This table gathers calculated values of the change in volume per atom, maximum gap near the Fermi level and distance to the site's neighbours for 8 point defects in crystals that contain sulfur. All of them come from PBEsol calculations run in GPAW 26.7.0.

```
crystal     crystal structure                                               defect  change in volume (%)  max. gap near the Fermi level (eV)  mean distance to neighbours (Å)
TiSn3Se2S6                 Cm                            P-doped, cell of 24 atoms                   2.2                                0.28                             2.52
RhSbS                   P2_13                                               25% Cl                   2.5                                0.48                             2.57
Cd2SeS                   P3m1                                             11.1% Cl                   1.8                                0.61                             2.79
BaS                    I4/mmm        25% Sb, +1% biaxial strain in the (001) plane                   3.9                                0.66                             3.30
BaAg2S2                 P-3m1                                                25% K                  -1.2                                0.80                             3.12
NaS                      Cmcm  6.25% Ca, +1.5% biaxial strain in the (11-20) plane                  -0.4                                0.92                             2.76
TaCu3S4                 P-43m                                               25% As                   0.9                                1.53                             2.45
NaYS2                    R-3m                                             14.3% Cd                  -1.3                                2.07                             2.80
```

Of the crystals in the table, BaS with 25% Sb has the largest change in volume per atom, at 3.9 %, and NaYS2 with 14.3% Cd the smallest change in volume per atom, at -1.3 %. The two properties tend to move in opposite directions: where the maximum gap near the Fermi level is larger, the change in volume per atom is usually smaller. The comparison between BaS with 25% Sb and P-doped TiSn3Se2S6 departs from this pattern, since BaS with 25% Sb has the larger maximum gap near the Fermi level, 0.66 eV against 0.28 eV, while its change in volume per atom is larger, 3.9 % against 2.2 %.